The calculations used r2SCAN as implemented in VASP. They were carried out for 10 crystals that contain ruthenium. The table gives the resulting formation energies. The mean atomic mass depends only on the formula. It is not an output of the calculations.

\begin{tabular}{lrr}
\hline
crystal & formation energy (eV/atom) & mean atomic mass (u) \\
\hline
LiLaRu2O6 (P4/mmm) & -1.853 & 44.4 \\
NaLaRu2O6 (P4/mmm) & -1.947 & 46.0 \\
Al6Co2RhRu3 (Cmmm) & -0.773 & 57.2 \\
Nb3RuCN2 (I4mm) & -0.581 & 60.0 \\
TiRu (CsCl type) & -0.847 & 74.5 \\
GaRu (CsCl type) & -0.324 & 85.4 \\
RuGe (P2\_13) & -0.271 & 86.8 \\
Sc3AuRu2 (P4/mmm) & -0.765 & 89.0 \\
Sc3HfRu8 (R3m) & -0.383 & 93.5 \\
PtRuSiGe (P2\_1) & -0.384 & 99.2 \\
\hline
\end{tabular}

In most pairs of crystals, the one with the higher formation energy also has the higher mean atomic mass. RuGe does not fit this pattern when set beside PtRuSiGe. Its formation energy is higher, -0.271 eV/atom against -0.384 eV/atom. Its mean atomic mass is lower, 86.8 u against 99.2 u.

A further exception involves GaRu and Sc3AuRu2. The formation energy is -0.324 eV/atom for GaRu and -0.765 eV/atom for Sc3AuRu2. So GaRu has the higher formation energy. Its mean atomic mass of 85.4 u is nevertheless lower than the 89.0 u of Sc3AuRu2. Al6Co2RhRu3 and Sc3AuRu2 have nearly the same formation energy, -0.773 eV/atom and -0.765 eV/atom. Their mean atomic masses differ clearly, 57.2 u against 89.0 u. The formation energy ranges from -1.947 eV/atom for NaLaRu2O6 to -0.271 eV/atom for RuGe.